Here we have calculated the density, volume per atom and band gap for 20 crystals of space group Amm2 that contain cadmium, using PBEsol as the method and Quantum ESPRESSO 7.5 as the program, and collected the results in a table.

| crystal | density (g/cm³) | volume per atom (Å³) | band gap (eV) |
|---|---|---|---|
| Cd2Pb2TeSeS2 | 6.2 | 30.68 | 0.64 |
| ZnCdCu4Pb2Te8 | 6.5 | 29.59 | 0.00 |
| CdPbTeSe | 7.6 | 28.60 | 0.00 |
| Cd2Hg2TeSeS2 | 6.6 | 28.21 | 0.00 |
| ZnCd3TeSe2S | 5.5 | 27.20 | 0.00 |
| Mg2Cd2TeSeS2 | 4.2 | 26.83 | 1.04 |
| MgZnCd2Se4 | 5.0 | 26.10 | 0.95 |
| Zn2Cd2TeSeS2 | 5.2 | 24.80 | 0.55 |
| CdGeP2 | 4.5 | 22.66 | 0.00 |
| ZnCdCu4Ge2Se8 | 5.7 | 22.00 | 0.00 |
| Sc2Zn2CdPt | 8.5 | 17.29 | 0.00 |
| MgCd3O4 | 5.9 | 15.07 | 0.26 |
| CaZn2CdO4 | 4.9 | 14.70 | 0.80 |
| Zn9Cd | 7.9 | 14.65 | 0.00 |
| MgZnCd2O4 | 5.7 | 13.86 | 0.35 |
| ZnCdSn4O10 | 6.2 | 13.66 | 0.70 |
| MgZn2CdO4 | 5.1 | 13.40 | 0.67 |
| CaCdS2O8 | 3.8 | 12.41 | 3.49 |
| CdCoB2 | 7.5 | 10.68 | 0.00 |
| Be3CdO4 | 4.5 | 9.38 | 2.23 |

Averaged over the 7 crystals that contain oxygen, the band gap is 1.21 eV. For all the other crystals, the average is 0.24 eV. As a rule of thumb for this table, a larger band gap mostly comes with a lower density, even if not every pair of crystals follows it. An exception can be found in ZnCdSn4O10 and CdGeP2. With 0.70 eV, ZnCdSn4O10 has a larger band gap than CdGeP2 with 0.00 eV, yet its density (6.2 g/cm³) is higher than the density of CdGeP2 (4.5 g/cm³). Band gaps from PBEsol are generally smaller than what measurements give, and this should be kept in mind when reading them.